Densities of states near the Fermi level for a set of crystals of space group P4/nmm

For 10 crystals of space group P4/nmm, the densities of states near the Fermi level were calculated with LDA using GPAW 26.7.0, and the results are collected in the following table. The crystal structures had been relaxed beforehand with PBEsol. Derived from the formula alone, the mean atomic mass is not a calculated result. Calculations of this kind do not show whether all of these crystals can be made, and some of them exist only on paper.

| crystal | DOS within 0.2 eV of the Fermi level (states/eV per atom) | mean atomic mass (u) |
|---|---|---|
| HfPtSiP | 0.427 | 108.16 |
| CsFeSb | 1.258 | 103.50 |
| BaMgBiCl | 0.282 | 101.52 |
| ZrPtSiP | 0.428 | 86.34 |
| MnInGe | 0.826 | 80.80 |
| CeCoSi | 2.311 | 75.71 |
| TiPtSiP | 0.477 | 75.50 |
| BaMgAsCl | 0.184 | 68.00 |
| LiCoAs | 0.745 | 46.93 |
| CaMnSi | 0.755 | 41.03 |

Judging from these values, density of states near the Fermi level and mean atomic mass are not related in any evident manner. CeCoSi has the highest density of states near the Fermi level in the table, 2.311 states/eV per atom, and BaMgAsCl the lowest density of states near the Fermi level, 0.184 states/eV per atom. Each step of the series TiPtSiP 0.477 states/eV per atom, ZrPtSiP 0.428 states/eV per atom, HfPtSiP 0.427 states/eV per atom, in which one element is exchanged for the next heavier member of its group, brings a drop in density of states near the Fermi level.